# Comparing cohesive energies in crystals that contain gallium

The table below collects the cohesive energies for 8 crystals that contain gallium, computed with AFQMC in the unnamed code with VASP 6.6.1. One thing to keep in mind is that the structures were relaxed beforehand with a different method, HSE06. Keep in mind that the mean atomic mass is not an output of the calculations, because the formula fixes it.

```
crystal    structure  mean atomic mass (u)  cohesive energy (eV/atom)
GaCuO2          R-3m                    41                       4.60
GaAgO2          R-3m                    52                       4.25
GaP      zinc blende                    50                       3.76
GaCuS2          R-3m                    49                       3.70
AgGaS2          P3m1                    60                       3.48
Ga2SbP         P-4m2                    73                       3.34
GaCdAsS          R3m                    72                       3.13
GaSb     zinc blende                    96                       3.10
```

As a rough rule in this table, a higher mean atomic mass goes along with a lower cohesive energy, with some exceptions. One exception is GaAgO2 against GaCuS2: GaAgO2 has the higher mean atomic mass (52 u against 49 u), yet its cohesive energy is higher, 4.25 eV/atom against 3.70 eV/atom.